**Formation energy, mean nearest-neighbour distance and density calculated for crystals of space group Fm-3m**

Using UPET with PET-MAD-S 1.6, we computed the formation energy, mean nearest-neighbour distance and density of 11 crystals of space group Fm-3m, and the table reports the results. Unlike the other columns, the mean atomic mass is fixed by the formula and was not calculated.

```json
[
  {"crystal": "Rb2GaAuBr6", "formation energy (eV/atom)": -1.260, "mean atomic mass (u)": 91.71, "mean nearest-neighbour distance (Å)": 2.843, "density (g/cm³)": 4.94},
  {"crystal": "K3Sb", "formation energy (eV/atom)": -0.560, "mean atomic mass (u)": 59.76, "mean nearest-neighbour distance (Å)": 3.649, "density (g/cm³)": 2.65},
  {"crystal": "Rb2SiF6", "formation energy (eV/atom)": -3.444, "mean atomic mass (u)": 34.78, "mean nearest-neighbour distance (Å)": 1.987, "density (g/cm³)": 3.50},
  {"crystal": "Cs2AgPCl6", "formation energy (eV/atom)": -1.350, "mean atomic mass (u)": 61.74, "mean nearest-neighbour distance (Å)": 2.706, "density (g/cm³)": 3.75},
  {"crystal": "Ca3Ga", "formation energy (eV/atom)": -0.145, "mean atomic mass (u)": 47.49, "mean nearest-neighbour distance (Å)": 3.392, "density (g/cm³)": 2.62},
  {"crystal": "InMo3", "formation energy (eV/atom)": 0.339, "mean atomic mass (u)": 100.67, "mean nearest-neighbour distance (Å)": 2.790, "density (g/cm³)": 10.00},
  {"crystal": "Na2AgPdF6", "formation energy (eV/atom)": -1.926, "mean atomic mass (u)": 37.43, "mean nearest-neighbour distance (Å)": 2.247, "density (g/cm³)": 4.05},
  {"crystal": "ScInTl2F6", "formation energy (eV/atom)": -2.825, "mean atomic mass (u)": 68.25, "mean nearest-neighbour distance (Å)": 2.308, "density (g/cm³)": 6.00},
  {"crystal": "ScInAu2F6", "formation energy (eV/atom)": -2.191, "mean atomic mass (u)": 66.77, "mean nearest-neighbour distance (Å)": 2.255, "density (g/cm³)": 7.41},
  {"crystal": "In3Sn", "formation energy (eV/atom)": 0.071, "mean atomic mass (u)": 115.79, "mean nearest-neighbour distance (Å)": 3.252, "density (g/cm³)": 7.26},
  {"crystal": "CaSnF6", "formation energy (eV/atom)": -3.322, "mean atomic mass (u)": 34.10, "mean nearest-neighbour distance (Å)": 2.006, "density (g/cm³)": 3.02}
]
```

The mean nearest-neighbour distance ranges from 1.987 Å for Rb2SiF6 to 3.649 Å for K3Sb. The formation energy and the mean nearest-neighbour distance broadly rise together: a higher formation energy usually goes with a larger mean nearest-neighbour distance. An example that departs from the trend is InMo3. Its formation energy of 0.339 eV/atom lies above the −0.560 eV/atom of K3Sb, yet its mean nearest-neighbour distance is smaller: 2.790 Å against 3.649 Å.